Band gap and elastic constant C13 of crystals that contain aluminium

Here 13 crystals that contain aluminium appear with their band gap and elastic constant C13, each computed with PBE using the unnamed code.

```
crystal      structure  band gap (eV)  C13 (GPa)
Al3GaIn2As6       P3m1           0.24         28
AlW3C2        P6_3/mmc           0.00        177
Al2NiRu         P4/mmm           0.00        115
Al3As2P           P3m1           1.43         36
Ti2AlCuO6           R3           1.03        105
SrHfAl2O6       P4/mmm           2.17        107
Mg6Zn2AlN       P4/mmm           0.00         13
Al5W            P6_322           0.00         60
Sr3AlN3         P6_3/m           0.51         44
Al4As2S3         P-6m2           0.00         43
InAlN2            R-3m           1.69         81
AlInAsP           P3m1           0.65         32
Al2CoPt         P4/mmm           0.00        151
```

Compare Ti2AlCuO6 and SrHfAl2O6: similar elastic constants C13 (105 GPa, 107 GPa), clearly different band gaps (1.03 eV, 2.17 eV). Knowing the elastic constant C13 tells us little about the band gap here.